The table lists the volume per atom and density of 12 crystals of two elements, calculated with PBEsol in Quantum ESPRESSO 7.5. The column of mean atomic mass is derived from the formula alone and involves no calculation.

```json
[
  {"crystal": "Si5C3", "structure": "Pm", "volume per atom (Å³)": 11.53, "density (g/cm³)": 3.2, "mean atomic mass (u)": 22.06},
  {"crystal": "Mg4Sc", "structure": "I4/m", "volume per atom (Å³)": 22.60, "density (g/cm³)": 2.1, "mean atomic mass (u)": 28.44},
  {"crystal": "B6Bi", "structure": "R-3m", "volume per atom (Å³)": 10.66, "density (g/cm³)": 6.1, "mean atomic mass (u)": 39.12},
  {"crystal": "Si7Sn", "structure": "R3m", "volume per atom (Å³)": 21.58, "density (g/cm³)": 3.0, "mean atomic mass (u)": 39.41},
  {"crystal": "CoSi", "structure": "P6_3/mmc", "volume per atom (Å³)": 14.38, "density (g/cm³)": 5.0, "mean atomic mass (u)": 43.51},
  {"crystal": "AlSb", "structure": "Cmcm", "volume per atom (Å³)": 22.93, "density (g/cm³)": 5.4, "mean atomic mass (u)": 74.37},
  {"crystal": "CdAs", "structure": "Pbca", "volume per atom (Å³)": 23.42, "density (g/cm³)": 6.6, "mean atomic mass (u)": 93.67},
  {"crystal": "BaZn", "structure": "R-3m", "volume per atom (Å³)": 31.69, "density (g/cm³)": 5.3, "mean atomic mass (u)": 101.36},
  {"crystal": "ZnSb2", "structure": "Pa-3", "volume per atom (Å³)": 23.95, "density (g/cm³)": 7.1, "mean atomic mass (u)": 102.97},
  {"crystal": "Pb5C3", "structure": "Pmm2", "volume per atom (Å³)": 22.52, "density (g/cm³)": 9.9, "mean atomic mass (u)": 134.00},
  {"crystal": "AlRe3", "structure": "Fm-3m", "volume per atom (Å³)": 14.30, "density (g/cm³)": 17.0, "mean atomic mass (u)": 146.40},
  {"crystal": "AgPb", "structure": "P4/mmm", "volume per atom (Å³)": 22.81, "density (g/cm³)": 11.5, "mean atomic mass (u)": 157.53}
]
```

Of all entries, AlRe3 has the highest density (17.0 g/cm³) and Mg4Sc the lowest (2.1 g/cm³). Where the density is higher, the mean atomic mass is mostly higher too. The tendency does not hold for B6Bi and CoSi. Although the density of B6Bi, 6.1 g/cm³, is higher than that of CoSi, 5.0 g/cm³, its mean atomic mass of 39.12 u is lower than the 43.51 u of CoSi. CoSi has the heavier atoms yet is the less dense of the two. Its atoms take up more room, with a volume per atom of 14.38 Å³ against 10.66 Å³ for B6Bi. Since density is mean atomic mass divided by volume per atom, this larger volume accounts for the lower density. Averaged over the 3 crystals that contain silicon, the density is 3.7 g/cm³. For the rest it is 7.9 g/cm³.